Computed values for films that contain ruthenium: work function, density of states near the Fermi level and mean nearest-neighbour distance

Calculations with rev-vdW-DF2 in CP2K 2026.2 give the work function, density of states near the Fermi level and mean nearest-neighbour distance of the 8 films that contain ruthenium listed in the table below.

```
crystal,crystal structure,film,work function (eV),DOS within 0.2 eV of the Fermi level (states/eV per atom),mean nearest-neighbour distance (Å)
TiAl2Ru3(110),–,"12 Å, Ti at the surface",5.0,0.66,2.5583
ZrAl2Ru3(110),–,"12 Å, Zr at the surface",4.6,0.82,2.5642
TaNb2Ru4W(010),–,"12 Å, W at the surface",5.0,0.87,2.6084
AlRu(110),–,"12 Å, Al at the surface",5.0,0.89,2.5589
TaNb2VRu4(010),–,"12 Å, V at the surface",4.9,0.92,2.5815
TaNb3Ru4(010),–,"12 Å, Nb at the surface",4.6,0.94,2.6410
BaRu2As2(101),I4/mmm,7.8 Å,4.3,1.02,2.6301
TiTaNb2Ru4(010),–,"12 Å, Ti at the surface",3.9,1.11,2.6415
```

Of all the crystals in the table, TiTaNb2Ru4(010) has the highest density of states near the Fermi level, 1.11 states/eV per atom, and TiAl2Ru3(110) the lowest, 0.66 states/eV per atom. As a broad tendency, the crystals with the larger mean nearest-neighbour distance are also those with the higher density of states near the Fermi level, but the tendency admits exceptions. One departure from the rule is found in ZrAl2Ru3(110), whose mean nearest-neighbour distance of 2.5642 Å is larger than the 2.5589 Å of AlRu(110), while its density of states near the Fermi level of 0.82 states/eV per atom is lower than the 0.89 states/eV per atom of AlRu(110). In mean nearest-neighbour distance, TiAl2Ru3(110) and AlRu(110) are almost alike, at 2.5583 Å and 2.5589 Å. In density of states near the Fermi level they are not: TiAl2Ru3(110) has 0.66 states/eV per atom, AlRu(110) has 0.89 states/eV per atom.